## Computed densities of states near the Fermi level across crystals that contain nickel

The table lists the densities of states near the Fermi level of 17 crystals that contain nickel, calculated with r2SCAN in the unnamed code. The calculations used structures that had previously been relaxed with PBEsol. The calculations do not provide the mean atomic mass. It is obtained from the formula of each crystal.

```
crystal              mean atomic mass (u)  DOS within 0.2 eV of the Fermi level (states/eV per atom)
TiCoNiSi6 (Imm2)                       37                                                      0.454
Fe5Co4Ni (P4/mmm)                      57                                                      0.641
FeCoNi (I4mm)                          58                                                      0.782
HfNiSi4 (R-3m)                         58                                                      0.295
TiGaNi (P-62m)                         59                                                      0.543
Cd2Co3Ni3C2 (P-4m2)                    60                                                      0.641
Co3Ni4Pd (P2/m)                        65                                                      0.872
Ni2Pd2SiGe3 (Pm)                       72                                                      0.284
CoNi6Pt (Pmm2)                         76                                                      1.284
CoNiRu2 (Pmmm)                         80                                                      1.066
CoNiPd2 (Pmm2)                         83                                                      0.784
NiPd2RuGe2 (P-4m2)                     86                                                      0.712
Ni3Sn2Sb2 (C2/m)                       94                                                      0.411
Zn2NiPt (Pmmm)                         96                                                      0.245
NiPt3Si3Ge (Pm)                       100                                                      0.259
VNiPt (Pmmm)                          102                                                      0.758
Ni2Pt (Immm)                          104                                                      1.119
```

The density of states near the Fermi level is highest for CoNi6Pt and lowest for Zn2NiPt. The density of states near the Fermi level does not follow the mean atomic mass in any clear way here. Despite a similar mean atomic mass, 100 u for NiPt3Si3Ge and 102 u for VNiPt, the two crystals differ clearly in density of states near the Fermi level: 0.259 states/eV per atom against 0.758 states/eV per atom. A mean density of states near the Fermi level of 0.323 states/eV per atom is found for the 4 crystals that contain silicon, while the other crystals average 0.758 states/eV per atom.